Fermi velocity and density of states near the Fermi level across crystals that contain tellurium

The Fermi velocity and density of states near the Fermi level in this table come from optB88-vdW calculations in Quantum ESPRESSO and cover 7 crystals that contain tellurium. I used structures that had already been relaxed with PBE+D3(BJ). The mean atomic mass is not a calculated result. It follows from the formula.

```
crystal	structure	mean Fermi velocity (×10⁵ m/s)	mean atomic mass (u)	DOS within 0.2 eV of the Fermi level (states/eV per atom)
IrTe2	CdI2 type	5.94	149	0.583
HfTe2	CdI2 type	4.99	145	0.289
HfTeSe	P3m1	4.10	128	0.209
PdTe2	CdI2 type	6.81	121	0.482
RhTe2	CdI2 type	6.54	119	0.548
ZrTe2	CdI2 type	5.24	115	0.329
TiTe2	CdI2 type	4.51	101	0.464
```

The highest Fermi velocity in the table belongs to PdTe2 (6.81 ×10⁵ m/s), the lowest to HfTeSe (4.10 ×10⁵ m/s). On the whole, density of states near the Fermi level rises with Fermi velocity in this table, with some exceptions.

One case against the trend: for PdTe2 the Fermi velocity is 6.81 ×10⁵ m/s and the density of states near the Fermi level is 0.482 states/eV per atom, for IrTe2 the Fermi velocity is 5.94 ×10⁵ m/s and the density of states near the Fermi level is 0.583 states/eV per atom. The higher Fermi velocity here comes with the lower density of states near the Fermi level. Down the group there is no simple trend in Fermi velocity: TiTe2 4.51 ×10⁵ m/s, ZrTe2 5.24 ×10⁵ m/s, HfTe2 4.99 ×10⁵ m/s.